Transverse speed of sound and elastic constant C12 of selected crystals of space group P3m1

Below are 16 crystals of space group P3m1 with their transverse speed of sound and elastic constant C12. The values come from MACE-MPA-0 calculations in MACE.

| crystal | transverse speed of sound (km/s) | C12 (GPa) |
|---|---|---|
| GaInBi2 | 1.29 | 27 |
| EuAl2GaAs | 1.63 | 32 |
| Zn2Hg2SeS3 | 1.82 | 41 |
| TiAlAg | 2.09 | 82 |
| In2PN | 2.28 | 62 |
| MnZnO2 | 2.43 | 94 |
| Zn2BeHgS4 | 2.43 | 51 |
| Be3HgSeS3 | 2.80 | 43 |
| CoNiPdSi6 | 2.91 | 131 |
| NiIrRu2 | 3.24 | 209 |
| Al3SbP2 | 3.30 | 54 |
| CoIrRu | 3.38 | 199 |
| TiNbW3N5 | 3.79 | 297 |
| VW2Mo3C6 | 4.20 | 255 |
| Zr2HfCN2 | 4.24 | 149 |
| Al2InN3 | 4.27 | 112 |

Where the elastic constant C12 is higher, the transverse speed of sound is mostly higher too. The tendency does not hold for TiAlAg and Be3HgSeS3. Although TiAlAg has the higher elastic constant C12 of the two (82 GPa, 43 GPa), its transverse speed of sound of 2.09 km/s is lower than the 2.80 km/s of Be3HgSeS3. The transverse speed of sound ranges from 1.29 km/s for GaInBi2 to 4.27 km/s for Al2InN3.